For each of 9 crystals that contain platinum, shear modulus, volume per atom and transverse speed of sound are given. These were obtained with SevenNet-l3i5, run in SevenNet 0.13.0.

| crystal | structure | shear modulus (GPa) | volume per atom (Å³) | transverse speed of sound (km/s) |
|---|---|---|---|---|
| PtRhIr2 | I4/mmm | 97.5 | 14.767 | 2.3 |
| MnFe2Co5Pt4 | Pmmm | 90.7 | 12.674 | 2.6 |
| CoNi2Pt | P2/m | 81.4 | 12.246 | 2.5 |
| Ti2NiPtSi2 | Pmn2_1 | 66.5 | 14.197 | 2.9 |
| Ta2Al3Pt | P6_3/mmc | 52.6 | 15.738 | 2.2 |
| AuPt | R-3m | 39.8 | 16.810 | 1.4 |
| NiPt3Si3Ge | Pm | 33.7 | 14.979 | 1.7 |
| PtSi4 | Ccce | 29.6 | 15.753 | 2.1 |
| Pt3Te4Se2 | Cm | 11.2 | 26.085 | 1.1 |

The volume per atom ranges from 12.246 Å³ for CoNi2Pt to 26.085 Å³ for Pt3Te4Se2. Where the volume per atom is larger, the transverse speed of sound is usually lower. Compare Ti2NiPtSi2 (volume per atom 14.197 Å³, transverse speed of sound 2.9 km/s) with CoNi2Pt (volume per atom 12.246 Å³, transverse speed of sound 2.5 km/s). Ti2NiPtSi2 has the larger volume per atom, yet the higher transverse speed of sound.